**Outward shift of the neighbours and maximum shift of a host atom of point defects in crystals that contain aluminium**

Using GFN1-xTB in tblite 0.8.0, we calculated the outward shift of the neighbours and maximum shift of a host atom of 9 point defects in crystals that contain aluminium, and the results are listed below.

```
crystal      crystal structure                                                defect  mean outward shift of neighbours (Å)  max. shift of a host atom (Å)
AlGa6SbAs6                  Cm     Al-on-Ga antisite (site 1 of 6), cell of 28 atoms                                -0.070                           0.10
Al4Ga2As3P3                 Pm            Al vacancy (site 2 of 4), cell of 23 atoms                                -0.066                           0.14
Al3Ga2InP6                P31m                   In-on-Al antisite, cell of 36 atoms                                 0.211                           0.24
Al5Ga2As7                   C2     Ga-on-Al antisite (site 3 of 3), cell of 28 atoms                                 0.068                           0.07
Al2GaAs3                  P3m1  As vacancy (next to 1 Al and 3 Ga), cell of 23 atoms                                -0.325                           0.76
AlGa4In3P8                  Pm      P-on-In antisite (site 2 of 3), cell of 32 atoms                                -0.109                           0.45
AlGa2As2P                 Imm2                   Al-on-Ga antisite, cell of 30 atoms                                -0.066                           0.07
Al5GaAs6                  Pmm2     Ga-on-Al antisite (site 3 of 3), cell of 24 atoms                                 0.064                           0.08
GaAlAs2                     Cm            As vacancy (site 6 of 8), cell of 31 atoms                                -0.351                           0.74
```

On the whole, outward shift of the neighbours and maximum shift of a host atom pull in opposite directions here: where the outward shift of the neighbours is larger, the maximum shift of a host atom is usually smaller. Exceptions exist. For the In-on-Al antisite in Al3Ga2InP6, the outward shift of the neighbours is 0.211 Å and the maximum shift of a host atom 0.24 Å, for the Al-on-Ga antisite in AlGa2As2P they are -0.066 Å and 0.07 Å, so the outward shift of the neighbours of the In-on-Al antisite in Al3Ga2InP6 is larger while its maximum shift of a host atom is larger.